The following table gives the density and lattice parameter a of 11 crystals of space group I-4 that contain tellurium. The values are results of PBE calculations carried out in the unnamed plane-wave code. The column of mean atomic mass derives from the formula alone, not from the calculations.

| crystal | mean atomic mass (u) | density (g/cm³) | a (Å) |
|---|---|---|---|
| KIn2AgTe4 | 110.88 | 4.6 | 7.173 |
| Li2CdSiTe4 | 83.10 | 4.4 | 6.460 |
| GaInHgTe4 | 127.93 | 5.9 | 6.415 |
| AlGaAg2Te4 | 102.86 | 5.4 | 6.408 |
| ZnHgSiTe4 | 114.92 | 5.7 | 6.403 |
| LiIn2CuTe4 | 101.32 | 5.2 | 6.371 |
| Ga2CdTe4 | 108.89 | 5.4 | 6.267 |
| Ga2HgTe4 | 121.49 | 6.0 | 6.262 |
| GaInCu2Te4 | 102.75 | 5.7 | 6.192 |
| CdCu2GeTe4 | 102.82 | 5.8 | 6.184 |
| GaAuGeTe4 | 121.39 | 6.3 | 6.122 |

- On the whole, the density is lower where the lattice parameter a is larger.
- The tendency fails for GaInHgTe4 relative to Ga2CdTe4: the lattice parameter a is larger for GaInHgTe4 (6.415 Å, as against 6.267 Å), whereas the density is higher (5.9 g/cm³, as against 5.4 g/cm³).
- KIn2AgTe4 shows the largest lattice parameter a in the table (7.173 Å), GaAuGeTe4 the smallest (6.122 Å).